All 18 point defects in crystals that contain sulfur in the table were calculated in VASP 6.6.1 with r2SCAN, and the gap between filled and empty levels and maximum atomic spin moment given are the resulting values.

| crystal | crystal structure | defect | gap between filled and empty levels (eV) | max. spin moment of an atom (μB) |
|---|---|---|---|---|
| RuS2 | Pnnm | Co-doped, cell of 24 atoms | 0.00 | 1.11 |
| KCrS2 | R-3m | 14.3% Sr | 0.00 | 3.22 |
| CuSbS2 | Pnma | W-doped, cell of 32 atoms | 0.00 | 0.56 |
| Ga2NiS4 | – | Ga vacancy, sheet, cell of 27 atoms | 0.00 | 1.24 |
| Zn6Te5S | P-4m2 | Zn interstitial, cell of 25 atoms | 0.00 | 0.00 |
| Sc2S3 | Fddd | Ti-doped, cell of 40 atoms | 0.13 | 0.72 |
| Mg2Cd2SeS3 | Pmm2 | 25% Bi | 0.15 | 0.35 |
| Mg6Se5S | C2/m | Sb-doped, cell of 48 atoms | 0.22 | 0.26 |
| Cu2WS4 | – | 12.5% As, sheet | 0.27 | 0.24 |
| Ga4Se3S | – | Se-on-Ga antisite (site 4 of 4), sheet, cell of 32 atoms | 0.28 | 0.21 |
| Al2CdS4 | I-4 | Ge-doped, cell of 35 atoms | 0.35 | 0.19 |
| Ga2TeS2 | I4_1md | Ge-doped, cell of 30 atoms | 0.38 | 0.26 |
| PtS | P4_2/mmc | Fe-doped, cell of 32 atoms | 0.42 | 2.12 |
| MgS | P3m1 | Mg vacancy (site 6 of 8), cell of 63 atoms | 0.46 | 0.39 |
| CrCuS2 | R3m | S interstitial, cell of 29 atoms | 0.54 | 3.05 |
| InS | – | 5.56% P, sheet | 0.65 | 0.27 |
| Rb2MnS2 | Ibam | S vacancy, cell of 29 atoms | 0.88 | 4.37 |
| Cr2CdS4 | spinel | S vacancy, cell of 27 atoms | 0.92 | 3.15 |

In this set, the Zn interstitial in Zn6Te5S has the smallest maximum atomic spin moment, at 0.00 μB, and the S vacancy in Rb2MnS2 the largest maximum atomic spin moment, at 4.37 μB. We see no consistent pattern between the gap between filled and empty levels and the maximum atomic spin moment among these entries. Of the crystals in the table, 3 contain chromium. Their mean maximum atomic spin moment is 3.14 μB, while that of the others is 0.82 μB.